**Density of states near the Fermi level and Fermi velocity for crystals of the Cu3Au type**

Calculated density of states near the Fermi level and Fermi velocity for 8 crystals of the Cu3Au type are given in the table. The calculations used WC as implemented in FLEUR MaX-R8.1. Structural relaxation was carried out separately, with PBE, prior to these calculations. Unlike the other columns, the mean atomic mass is taken from the formula rather than from any calculation.

| crystal | DOS within 0.2 eV of the Fermi level (states/eV per atom) | mean atomic mass (u) | mean Fermi velocity (×10⁵ m/s) |
|---|---|---|---|
| AlCu3 | 0.31 | 54.4 | 10.7 |
| Ti3Sn | 1.43 | 65.6 | 2.0 |
| Fe3Pd | 1.16 | 68.5 | 3.0 |
| TaCo3 | 1.00 | 89.4 | 2.5 |
| LuGa3 | 0.38 | 96.0 | 8.0 |
| TaRh3 | 0.56 | 122.4 | 5.1 |
| Ce3Sn | 3.19 | 134.8 | 1.4 |
| TaIr3 | 0.38 | 189.4 | 5.9 |

At the upper end of the density of states near the Fermi level values is Ce3Sn with 3.19 states/eV per atom. At the lower end is AlCu3 with 0.31 states/eV per atom. As a rule, though not without exceptions, a higher density of states near the Fermi level goes together with a lower Fermi velocity in this table. An exception is Fe3Pd: its density of states near the Fermi level (1.16 states/eV per atom) is higher than that of TaCo3 (1.00 states/eV per atom), yet its Fermi velocity (3.0 ×10⁵ m/s) is higher than that of TaCo3 (2.5 ×10⁵ m/s). Along TaCo3 1.00 states/eV per atom, TaRh3 0.56 states/eV per atom, TaIr3 0.38 states/eV per atom, where a single element moves down its group, each step gives a smaller density of states near the Fermi level.